Calculated minimum optical phonon frequency, Debye temperature, mean nearest-neighbour distance and density of crystals that contain hafnium

The table below lists the minimum optical phonon frequency, Debye temperature, mean nearest-neighbour distance and density of 10 crystals that contain hafnium, all calculated with PBEsol in the unnamed code.

| crystal | structure | min. optical phonon at Γ (cm⁻¹) | elastic Debye temperature (K) | mean nearest-neighbour distance (Å) | density (g/cm³) |
|---|---|---|---|---|---|
| Hf3NbN4 | Cmmm | 98.55 | 542 | 2.2254 | 12.69 |
| Hf2TiNbN4 | I-4m2 | 141.16 | 595 | 2.1849 | 10.73 |
| HfCdN2 | I4_1/amd | -49.77 | 419 | 2.2081 | 10.57 |
| ZrHfCO | P4/mmm | 161.58 | 522 | 2.2792 | 10.28 |
| Zr2HfNbN4 | I-4m2 | 144.65 | 615 | 2.2388 | 9.32 |
| Zr3HfN4 | I4/mmm | 136.22 | 618 | 2.2583 | 9.02 |
| HfSnO3 | cubic perovskite | -177.65 | 442 | 2.2232 | 8.28 |
| ZrHfTi2N2 | Cmmm | 57.14 | 518 | 2.1264 | 7.95 |
| Hf2TiO6 | C222 | 12.85 | 177 | 1.8644 | 4.06 |
| HfTiSi2S8 | I-4m2 | -56.08 | 427 | 2.1936 | 3.79 |

At one end of the range is ZrHfCO, whose minimum optical phonon frequency is highest in the table at 161.58 cm⁻¹, and at the other end is HfSnO3, whose minimum optical phonon frequency is lowest, at -177.65 cm⁻¹. A higher Debye temperature and a higher minimum optical phonon frequency tend to go together in these crystals, even if not every crystal fits the pattern. Not every pair follows this pattern. Compare Zr3HfN4 and ZrHfCO: Zr3HfN4 has the higher Debye temperature, 618 K to 522 K, and still its minimum optical phonon frequency, 136.22 cm⁻¹, is lower than the 161.58 cm⁻¹ of ZrHfCO. Taking the mean minimum optical phonon frequency of the 4 crystals that contain zirconium gives 124.90 cm⁻¹, and the same mean for all the others gives -5.16 cm⁻¹. The phonon frequencies in the table include negative values. By convention these represent imaginary frequencies, which indicate that this form of the structure is not stable.